We calculated the minimum direct gaps of 6 crystals of space group R3c with HSE06@PBE, running the calculations in GPAW 26.7.0. The table gathers the results. The geometry of each crystal comes from an earlier relaxation with PBEsol, a separate method. The mean atomic mass is listed for convenience. It is taken from the formula, not from the calculations.

| crystal | minimum direct gap (eV) | mean atomic mass (u) |
|---|---|---|
| NaNbO3 | 4.6 | 32.78 |
| Na3SbS3 | 3.5 | 40.99 |
| Ag3AsO3 | 3.3 | 63.79 |
| Ag3SbO3 | 3.0 | 70.48 |
| Ag3BiO3 | 2.8 | 82.94 |
| Ag3PO3 | 2.4 | 57.51 |

There is a tendency here, though not a strict law. A higher mean atomic mass generally goes with a smaller minimum direct gap. Not every pair follows this rule. Ag3SbO3 has a higher mean atomic mass than Ag3PO3 (70.48 u against 57.51 u), yet its minimum direct gap is larger: 3.0 eV against 2.4 eV. For minimum direct gap, the table runs from 2.4 eV for Ag3PO3 up to 4.6 eV for NaNbO3. In Ag3PO3 2.4 eV, Ag3AsO3 3.3 eV, Ag3SbO3 3.0 eV, Ag3BiO3 2.8 eV, a single element moves down its group at each step, yet the minimum direct gap goes up at some steps and down at others.